The table below lists the maximum atomic spin moment and lattice parameter a of 9 crystals of space group P-6m2 that contain selenium, as calculated with PBE+D3(BJ) in VASP 6.6.1.

```
crystal,max. spin moment of an atom (μB),a (Å)
VBiSe4,1.019,3.502
VSbSe4,0.972,3.469
VAsSe4,0.930,3.356
NbVSe4,0.924,3.365
VSnSe2S2,0.909,3.463
VPSe4,0.885,3.285
VW2MoSe8,0.833,3.283
TaReSe4,0.379,3.387
TaReSe2S2,0.321,3.298
```

- In general, the larger the maximum atomic spin moment, the larger the lattice parameter a, with some exceptions.
- The comparison of VAsSe4 with VSnSe2S2 runs against this tendency. Although the maximum atomic spin moment of VAsSe4 is larger, at 0.930 μB compared with 0.909 μB, its lattice parameter a of 3.356 Å is smaller than the 3.463 Å of VSnSe2S2.
- A similar departure is observed when VPSe4 is compared with TaReSe4. The maximum atomic spin moment is larger for VPSe4 (0.885 μB) than for TaReSe4 (0.379 μB), whereas the lattice parameter a of VPSe4 (3.285 Å) is smaller than that of TaReSe4 (3.387 Å).
- The lattice parameter a increases steadily along the series VPSe4 3.285 Å, VAsSe4 3.356 Å, VSbSe4 3.469 Å, VBiSe4 3.502 Å, in which one element is replaced by the next heavier member of its group.
- At the upper end of the range, VBiSe4 reaches a lattice parameter a of 3.502 Å. At the lower end stands VW2MoSe8, with 3.283 Å.